Data for films that contain nitrogen: surface energy, mean nearest-neighbour distance and minimum direct gap

Listed here are the surface energy, mean nearest-neighbour distance and minimum direct gap of 17 films that contain nitrogen, each value calculated with PBE in VASP.

```
crystal            crystal structure    film  surface energy (J/m²)  mean nearest-neighbour distance (Å)  minimum direct gap (eV)
Sc5GaN6(100)                    C2/m  20.3 Å                    1.1                               2.2017                      0.2
LuN(001)                   rock salt  14.3 Å                    1.1                               2.3197                      0.2
GaInAsN(11-20)                   R3m   7.4 Å                   -0.1                               2.1771                      0.5
Y2Sc3N5(010)                    Immm   4.7 Å                    1.0                               2.1772                      0.6
AlGa2In3N6(10-10)               P31m   5.1 Å                    1.3                               1.9453                      0.6
Ga2InN3(010)                    Imm2  20.0 Å                    1.6                               1.9816                      0.7
InAlN2(110)                    I-42d   8.4 Å                    1.7                               1.9290                      0.9
Ga2PN(11-20)                    P3m1   7.1 Å                    0.3                               2.0189                      1.0
B2PN(11-20)                     P3m1   7.2 Å                   -0.1                               1.6297                      1.3
AlGa5N6(10-10)                  P31m   4.8 Å                    1.7                               1.8758                      1.3
Li4IN(11-20)                    R-3m   3.9 Å                    0.1                               2.0656                      1.4
ZnSiN2(11-20)                    R3m   6.1 Å                    1.0                               1.7594                      1.4
GaAl3N4(010)                      Cm   4.7 Å                    2.2                               1.8411                      1.8
GaAlN2(010)                       Cm   6.3 Å                    1.9                               1.8524                      2.2
AlGaPN(11-20)                   P3m1   3.5 Å                    0.3                               1.9324                      2.4
MgSiN2(010)                   Pna2_1   6.5 Å                    1.9                               1.7803                      3.0
AlN(0001)                   P6_3/mmc  10.4 Å                    0.8                               1.9133                      3.5
```

A similar mean nearest-neighbour distance does not mean a similar minimum direct gap here: InAlN2(110) (1.9290 Å) and AlGaPN(11-20) (1.9324 Å) have a minimum direct gap of 0.9 eV and 2.4 eV. Where the mean nearest-neighbour distance is larger, the minimum direct gap tends to be smaller. One deviation concerns AlN(0001) and B2PN(11-20): with 1.9133 Å against 1.6297 Å, AlN(0001) has the larger mean nearest-neighbour distance, yet its minimum direct gap, 3.5 eV, is larger than the 1.3 eV of B2PN(11-20). The 4 crystals that contain indium have a mean minimum direct gap of 0.7 eV, the others one of 1.6 eV.